Below are the shear modulus, volume per atom and bulk modulus of 19 crystals that contain germanium. All values were calculated with MACE-MPA-0 in MACE 0.3.16.

\begin{tabular}{lrrr}
\hline
crystal & shear modulus (GPa) & volume per atom (Å³) & bulk modulus (GPa) \\
\hline
HfSiGe2O8 (Cmmm) & 134.74 & 9.923 & 223 \\
Cd2SiGeO6 (P2\_1/c) & 103.76 & 10.125 & 199 \\
SiGeSn2O8 (Pm) & 109.29 & 10.681 & 202 \\
Co5Si3Ge2 (P2/m) & 41.80 & 11.088 & 202 \\
TiCd2GeO6 (R3) & 46.25 & 12.056 & 144 \\
Fe12Pt2SiGe (I4/mmm) & 53.83 & 12.396 & 162 \\
Ti3CoNi2Si2Ge (Pm) & 79.26 & 13.395 & 175 \\
CoRu3Si2Ge2 (Pm) & 97.35 & 13.958 & 182 \\
WMoSi2Ge2 (Amm2) & 147.84 & 14.411 & 202 \\
FeGe2 (P4/mmm) & 63.67 & 14.483 & 138 \\
PdRuGe2 (P2\_1) & 53.68 & 14.901 & 124 \\
Mn3Co2IrGe6 (Cmmm) & 75.85 & 14.967 & 141 \\
MoSiGe (Pmn2\_1) & 119.21 & 15.114 & 190 \\
CoNiGe4 (P4/nmm) & 39.83 & 15.567 & 122 \\
NbRh6Ge6 (P6/mmm) & 66.45 & 15.605 & 187 \\
Ta3SiGe5 (C2) & 124.25 & 15.864 & 194 \\
Si4Ge2SnC (Cm) & 34.46 & 20.059 & 75 \\
GdGaGe (P-6m2) & 45.69 & 21.201 & 76 \\
Ge5Sn7 (P3m1) & 14.93 & 30.173 & 44 \\
\hline
\end{tabular}

Crystals with a higher bulk modulus mostly have a smaller volume per atom. Ta3SiGe5 goes against this tendency: its bulk modulus is higher than that of TiCd2GeO6 (194 GPa against 144 GPa), yet its volume per atom is larger (15.864 Å³ against 12.056 Å³).